This table holds 8 crystals of space group R-3m. For each one it gives the maximum zone-centre phonon frequency without LO shift and volume per atom, as calculated with PBE+D3(BJ) in SIESTA 5.4.2.

| crystal | max. phonon at Γ, no LO shift (cm⁻¹) | volume per atom (Å³) |
|---|---|---|
| Sb2Te2Se | 186.94 | 29.97 |
| RbLaCl4 | 244.36 | 31.10 |
| LiAgCl2 | 295.11 | 18.76 |
| CaPbF4 | 313.13 | 15.82 |
| MgCl2 | 366.06 | 22.29 |
| ZnGeN2 | 622.95 | 9.70 |
| MgGeN2 | 666.97 | 9.69 |
| ZnSiN2 | 734.52 | 8.62 |

As a rule, the maximum zone-centre phonon frequency without LO shift is lower where the volume per atom is larger. The rule does not always hold. Among the departures from this tendency is RbLaCl4. Its volume per atom of 31.10 Å³ exceeds the 29.97 Å³ of Sb2Te2Se, whereas its maximum zone-centre phonon frequency without LO shift (244.36 cm⁻¹) is higher than the 186.94 cm⁻¹ found for Sb2Te2Se. The maximum zone-centre phonon frequency without LO shift is highest for ZnSiN2 (734.52 cm⁻¹) and lowest for Sb2Te2Se (186.94 cm⁻¹).